For 9 crystals of three elements, we calculated the density and maximum zone-centre phonon frequency without LO shift with MACE-MPA-0+D3(BJ), using MACE 0.3.16, and the results are collected in the table below. Unlike the other columns, the mean atomic mass comes from the formula rather than from the calculations.

```
crystal   structure  density (g/cm³)  max. phonon at Γ, no LO shift (cm⁻¹)  mean atomic mass (u)
Zn5Hg3O8         Pm              7.8                                   529                    66
Bi4Te3S3        R3m              7.4                                   263                   131
LuScO3       I4/mcm              6.8                                   914                    54
HgCdSe2      Pmn2_1              6.7                                   176                   118
ZnSn7O8        I4mm              6.0                                   457                    64
Zr3HfO8          Cm              5.3                                   790                    48
BiSb3S6          Cm              5.3                                   282                    77
YGaO3          C2/m              5.0                                   685                    41
Ga2AsP         P3m1              4.7                                   339                    61
```

The values of the maximum zone-centre phonon frequency without LO shift span from 176 cm⁻¹, found for HgCdSe2, to 914 cm⁻¹, found for LuScO3. The maximum zone-centre phonon frequency without LO shift and the mean atomic mass largely run against each other, so a higher maximum zone-centre phonon frequency without LO shift mostly comes with a lower mean atomic mass.

The trend does not hold for Zn5Hg3O8 and Ga2AsP. Although the maximum zone-centre phonon frequency without LO shift of Zn5Hg3O8, 529 cm⁻¹, is higher than that of Ga2AsP, 339 cm⁻¹, its mean atomic mass is higher, at 66 u against 61 u. The 5 crystals that contain oxygen have a mean maximum zone-centre phonon frequency without LO shift of 675 cm⁻¹, while the others average 265 cm⁻¹.